Below are 6 crystals of three elements with their Fermi velocity and density of states near the Fermi level. The values come from calculations with rev-vdW-DF2, run in Quantum ESPRESSO. The geometries used here were relaxed with another method, PBEsol.

| crystal | mean Fermi velocity (×10⁵ m/s) | DOS within 0.2 eV of the Fermi level (states/eV per atom) |
|---|---|---|
| ZrSiGe2 (P3m1) | 2.08 | 0.5 |
| TiNbMo2 (Imm2) | 4.57 | 0.8 |
| TaNbN2 (P-6m2) | 4.57 | 0.2 |
| WSiGe (I4mm) | 4.92 | 0.2 |
| NbWMo2 (Imm2) | 7.60 | 0.5 |
| Zr2CN (R-3m) | 8.11 | 0.3 |

The Fermi velocity ranges from 2.08 ×10⁵ m/s for ZrSiGe2 to 8.11 ×10⁵ m/s for Zr2CN. The density of states near the Fermi level and the Fermi velocity show no clear relation in this table.